### Calculated distance to the site's neighbours, density of states near the Fermi level and substitution energy for aluminium-doped crystals that contain silicon

This entry collects distance to the site's neighbours, density of states near the Fermi level and substitution energy of 12 aluminium-doped crystals that contain silicon. We calculated everything with r2SCAN, using the unnamed code.

| crystal | crystal structure | defect | mean distance to neighbours (Å) | DOS within 0.4 eV of the Fermi level (states/eV per atom) | substitution energy (eV) |
|---|---|---|---|---|---|
| WSiC2 | P3m1 | Al-doped, cell of 48 atoms | 2.00 | 0.322 | -0.043 |
| Ni2Si3 | P6_3/mmc | Al-doped, cell of 30 atoms | 2.51 | 0.260 | 1.834 |
| CoNi3Si4 | Pm | Al-doped, cell of 32 atoms | 2.46 | 0.275 | 0.101 |
| Mo5Si3 | I4/mcm | Al-doped, cell of 48 atoms | 2.59 | 0.596 | 0.529 |
| Si5Sn3 | R3m | Al-doped, cell of 32 atoms | 2.51 | 0.104 | 0.207 |
| CoNiPt2Si4 | Pm | Al-doped, cell of 32 atoms | 2.59 | 0.265 | 1.944 |
| MoSi2 | I4/mmm | Al-doped, cell of 27 atoms | 2.64 | 0.195 | 0.135 |
| Si2Ge2SnC | Cm | Al-doped, cell of 36 atoms | 2.32 | 0.107 | -1.179 |
| YSi2 | I4_1/amd | Al-doped, cell of 30 atoms | 2.39 | 0.418 | -0.178 |
| ZrTiSi2Ge2 | C2 | Al-doped, cell of 36 atoms | 2.96 | 0.355 | 0.158 |
| Si2GeSnC2 | P3m1 | Al-doped, cell of 36 atoms | 1.97 | 0.092 | 0.046 |
| Zr5Si3 | P6_3/mcm | Al-doped, cell of 48 atoms | 2.95 | 0.483 | 1.237 |

Of all crystals in the table, Al-doped ZrTiSi2Ge2 has the largest distance to the site's neighbours (2.96 Å) and Al-doped Si2GeSnC2 the smallest distance to the site's neighbours (1.97 Å). On the whole, crystals with a larger distance to the site's neighbours also have a higher substitution energy, though not every pair follows this.

Al-doped ZrTiSi2Ge2 and Al-doped Ni2Si3 don't fit this. The distance to the site's neighbours of Al-doped ZrTiSi2Ge2 is larger (2.96 Å vs. 2.51 Å), but its substitution energy of 0.158 eV is lower than the 1.834 eV of Al-doped Ni2Si3. The 3 crystals that contain carbon have a mean distance to the site's neighbours of 2.10 Å. For the others the mean is 2.62 Å. All defects here are neutral. Their energies refer to atoms exchanged with the pure elements.